### Elastic constant C44, elastic constant C13 and band gap of crystals that contain oxygen

This table records the elastic constant C44, elastic constant C13 and band gap obtained for 10 crystals that contain oxygen. All values were calculated with PBEsol in the unnamed plane-wave code.

```
crystal      structure  C44 (GPa)  C13 (GPa)  band gap (eV)
InCu3O2           R-3m       4.53      51.19            0.0
KLaMoO4         P4/nmm      30.95      57.76            0.0
MnCdC2O6           R-3      36.73      76.72            1.7
ZnGaIn3CdO8        R3m      48.90     101.63            1.2
Ga2CO              R3m      60.73      70.50            0.0
Li7SbO6             R3      71.40      59.02            3.8
KNaTa2O6        P4/mmm      84.90      75.12            2.2
Ba2GaSbO6       P4/mmm     102.78      87.77            0.0
NbVO4           I4_1md     108.11     157.01            0.0
Cs2TaNbO6       P4/mmm     114.83      96.05            1.3
```

In these results, band gap and elastic constant C44 did not appear to be related in any clear way.